## Data set of crystals that contain hafnium with elastic constant C11 and formation energy

Listed below are the elastic constant C11 and formation energy of 16 crystals that contain hafnium, as calculated with SevenNet-l3i5 in SevenNet.

| crystal | structure | C11 (GPa) | formation energy (eV/atom) |
|---|---|---|---|
| HfWC | P3m1 | 353.9 | -0.4014 |
| HfTiGaCuO6 | R3 | 267.9 | -2.3424 |
| ZrHfVN3 | P3m1 | 359.3 | -1.4681 |
| Hf5Al2C3 | R-3m | 254.3 | -0.7924 |
| Hf2Ga2InN5 | R-3m | 281.1 | -0.6729 |
| HfO2 | P4_2/nmc | 355.0 | -3.5005 |
| Sr2HfPbO6 | P4/mmm | 268.8 | -2.4876 |
| HfGeN2 | R-3m | 343.7 | -0.5518 |
| ZrHfTi2N4 | I4/mmm | 506.7 | -1.7117 |
| Hf2Ti6C5 | R-3m | 287.9 | -0.7840 |
| Zr4HfO10 | I4/m | 431.6 | -3.3149 |
| HfNbC2 | P-3m1 | 456.8 | -0.3663 |
| CsHfSb | P4/nmm | 23.0 | -0.3910 |
| ZrHfGe2O6 | P4/mmm | 237.6 | -2.0293 |
| HfCrCN | R3m | 383.4 | -0.7071 |
| Hf4AlN3 | P6_3/mmc | 262.9 | -1.4640 |

At the top end of the elastic constant C11 range stands ZrHfTi2N4 with 506.7 GPa. The bottom end is CsHfSb with 23.0 GPa. No clear connection between formation energy and elastic constant C11 can be seen in these data. As with any set of calculations of this kind, it remains open whether every crystal can be made. Some are known only on paper.